The following table gives mean nearest-neighbour distance, Fermi velocity, formation energy and elastic constant C12 for 8 crystals of space group P-3m1. The values were obtained with PBE, as implemented in VASP 6.6.1.

```
crystal  mean nearest-neighbour distance (Å)  mean Fermi velocity (×10⁵ m/s)  formation energy (eV/atom)  C12 (GPa)
ReMoP2                                 2.447                            5.12                     −0.3424        149
ZnPtSn2                                2.701                            8.59                     −0.3211         68
AlAgTe2                                2.896                            4.86                     −0.1884         43
NiPdBi2                                2.763                            6.46                     −0.1601         73
NiCuTe2                                2.680                            6.05                     −0.0980         73
CoAuAs2                                2.489                            3.96                     −0.0634        102
NiPd                                   2.535                            1.96                      0.0805        141
Ru2W                                   2.617                            3.66                      0.2084        256
```

Ru2W shows the highest elastic constant C12 in the table, 256 GPa, while AlAgTe2 shows the lowest, 43 GPa. Crystals with a higher elastic constant C12 mostly have a smaller mean nearest-neighbour distance. Ru2W and CoAuAs2 run against this tendency. The elastic constant C12 is 256 GPa for Ru2W and 102 GPa for CoAuAs2, but the mean nearest-neighbour distance of Ru2W, 2.617 Å, is larger than that of CoAuAs2, 2.489 Å.